Computed values of maximum shift of a host atom and outward shift of the neighbours for antimony vacancies in crystals that contain antimony

For 8 antimony vacancies in crystals that contain antimony, the table gives the maximum shift of a host atom and outward shift of the neighbours as calculated with PBEsol in the unnamed plane-wave code.

```
crystal,crystal structure,defect,max. shift of a host atom (Å),mean outward shift of neighbours (Å)
GdSb,rock salt,"Sb vacancy, cell of 31 atoms",0.08,0.08
Mn3Ni2PtSb3,P3m1,"Sb vacancy (next to 6 Mn, 1 Ni and 3 Pt), cell of 35 atoms",0.07,-0.03
Mg3Sb2,P-3m1,"Sb vacancy, cell of 44 atoms",0.44,-0.10
AlIn5Sb6,Pmm2,"Sb vacancy (site 2 of 4), cell of 23 atoms",0.65,-0.14
CuAuSb,Pmm2,"Sb vacancy (next to 6 Au and 3 Cu), cell of 23 atoms",0.65,-0.14
GaIn3Sb3P,Pmm2,"Sb vacancy (site 1 of 3), cell of 31 atoms",0.74,-0.24
Ga4In2Sb5As,Pm,"Sb vacancy (site 2 of 5), cell of 23 atoms",0.73,-0.25
AlGaInSb3,Cm,"Sb vacancy (next to 1 Al, 1 Ga and 2 In), cell of 35 atoms",0.69,-0.33
```

With 0.08 Å, the Sb vacancy in GdSb has the largest outward shift of the neighbours of all, while the outward shift of the neighbours of the Sb vacancy in AlGaInSb3, -0.33 Å, is the smallest in the table. The outward shift of the neighbours and the maximum shift of a host atom mostly move in opposite directions: crystals with a larger outward shift of the neighbours usually show a smaller maximum shift of a host atom. Compare the Sb vacancy in GaIn3Sb3P and the Sb vacancy in AlGaInSb3: the first has the larger outward shift of the neighbours, -0.24 Å against -0.33 Å, but its maximum shift of a host atom is larger, 0.74 Å against 0.69 Å.